# Results for crystals of four elements: net spin moments per atom

For 9 crystals of four elements I calculated the net spin moments per atom with HSE06, using Quantum ESPRESSO, and the following table sets out the results. Before these calculations, the structures had been relaxed with another method, namely PBEsol. One column differs from the others: the mean atomic mass is given by the formula, not by the calculations.

| crystal | structure | mean atomic mass (u) | net moment per atom (μB) |
|---|---|---|---|
| Rb2CuBr2Cl2 | Cmce | 66 | 0.143 |
| Ba2MnWO6 | Fm-3m | 61 | 0.500 |
| Rb2ZnNiCl6 | P-3m1 | 51 | 0.200 |
| CsRbMnH6 | F-43m | 31 | 0.333 |
| MgV2ZnO6 | Amm2 | 29 | 0.200 |
| Na2CrNiF7 | Imma | 26 | 0.455 |
| CsKMnH6 | F-43m | 26 | 0.333 |
| CsNaMnH6 | F-43m | 24 | 0.333 |
| MnCdB4H16 | Cmm2 | 10 | 0.227 |

Of the crystals in the table, Ba2MnWO6 has the largest net spin moment per atom (0.500 μB) and Rb2CuBr2Cl2 the smallest (0.143 μB). A plot of net spin moment per atom against mean atomic mass for these crystals would show no clear trend. The 3 crystals that contain rubidium have a mean net spin moment per atom of 0.225 μB, the others one of 0.341 μB.

Keep in mind that some of these crystals exist only on paper, and calculations like these do not show which of them can be made.